Calculated net spin moment per atom and degree of spin polarisation near the Fermi level of crystals that contain arsenic

For 6 crystals that contain arsenic, the net spin moment per atom and degree of spin polarisation near the Fermi level were calculated with WC, using GPAW, and the results are collected in the following table. Relaxation of the crystal structures was carried out in advance with PBEsol. It should be kept in mind that the mean atomic mass is determined by the formula, not by the calculations.

```
crystal  structure  net moment per atom (μB)  mean atomic mass (u)  degree of spin polarisation (%)
VMnAsP        P3m1                       0.4                    53                              0.3
MnFeAs       P-62m                       1.4                    62                             65.8
Fe2As       P4/nmm                       1.0                    62                             70.9
VMnSbAs       P3m1                       0.9                    76                             11.5
VMnPbAs       P3m1                       0.7                    97                             36.9
VMnBiAs       P3m1                       0.9                    97                              4.0
```

The net spin moment per atom ranges from 0.4 μB for VMnAsP to 1.4 μB for MnFeAs. Crystals with a higher degree of spin polarisation near the Fermi level tend, on the whole, to have a larger net spin moment per atom as well. One departure concerns VMnPbAs and VMnBiAs. With a degree of spin polarisation near the Fermi level of 36.9 %, VMnPbAs exceeds VMnBiAs (4.0 %), while its net spin moment per atom, at 0.7 μB, is smaller than that of VMnBiAs, at 0.9 μB. Calculations such as these do not indicate whether all of the crystals can be made. Certain of them exist solely on paper.